Calculated density of states near the Fermi level and work function for films with (001) faces

For 11 films with (001) faces we now have density of states near the Fermi level and work function, calculated at the LDA level in VASP. They are all in the table. All geometries had been relaxed with PBEsol before this step.

```
crystal          crystal structure                     film  DOS within 0.2 eV of the Fermi level (states/eV per atom)  work function (eV)
Ti4Si3C(001)                     –   10 Å, C at the surface                                                       0.76               3.426
Ti2Mo5(001)                      –  11 Å, Ti at the surface                                                       0.97               3.593
ZrSi(001)                     Pnma                    5.3 Å                                                       1.03               4.198
TiSi(001)                     Pnma                   14.9 Å                                                       0.70               4.290
AuSn4(001)                    Ccce                   12.9 Å                                                       0.49               4.420
NiPdSiGe(001)               P2_1/m                   18.0 Å                                                       0.36               4.763
Co3TeSe3(001)                    –  11 Å, Te at the surface                                                       0.88               4.842
Co2IrRuSi4(001)                  –   9 Å, Ir at the surface                                                       0.58               4.938
CoCu2(001)                  I4/mmm                   22.0 Å                                                       0.92               4.991
TaW2(001)                     Fmmm                    6.7 Å                                                       0.94               5.130
Pt2Rh3(001)                      –   9 Å, Pt at the surface                                                       1.52               5.943
```

Of all crystals in the table, Pt2Rh3(001) has the largest work function (5.943 eV) and Ti4Si3C(001) the smallest work function (3.426 eV). We see no clear connection between work function and density of states near the Fermi level for these crystals.